## Crystals that contain oxygen: minimum direct gap and density

Using VASP 6.6.1 at the TM level, we obtain the minimum direct gap and density for 10 crystals that contain oxygen. The table below summarizes them.

| crystal | structure | minimum direct gap (eV) | density (g/cm³) |
|---|---|---|---|
| BiO2 | C2/c | 1.33 | 9.438 |
| Pb2Bi2O7 | Fd-3m | 1.96 | 9.593 |
| ZnO | rock salt | 2.16 | 6.820 |
| ScVO4 | Cmcm | 3.11 | 3.395 |
| TeO2 | P4_12_12 | 3.12 | 6.159 |
| LuAl2BiO6 | P4/mmm | 3.18 | 8.679 |
| MgO | wurtzite | 3.41 | 2.839 |
| GeO2 | P3_121 | 3.56 | 4.409 |
| CaGeO3 | R-3 | 4.30 | 4.546 |
| BeO | wurtzite | 7.62 | 3.015 |

For the density, Pb2Bi2O7 marks the upper end of the table at 9.593 g/cm³, and MgO marks the lower end at 2.839 g/cm³. On the whole, the density falls as the minimum direct gap rises, although the trend admits exceptions. Compare LuAl2BiO6 with ScVO4. The minimum direct gap of LuAl2BiO6 is larger (3.18 eV against 3.11 eV), while its density is higher (8.679 g/cm³ against 3.395 g/cm³). For ScVO4 the minimum direct gap is 3.11 eV, for TeO2 it is 3.12 eV, almost the same. The density, in contrast, differs clearly: 3.395 g/cm³ and 6.159 g/cm³. If we separate the 3 crystals that contain bismuth from the rest, their mean density is 9.237 g/cm³, against 4.455 g/cm³ for the remainder.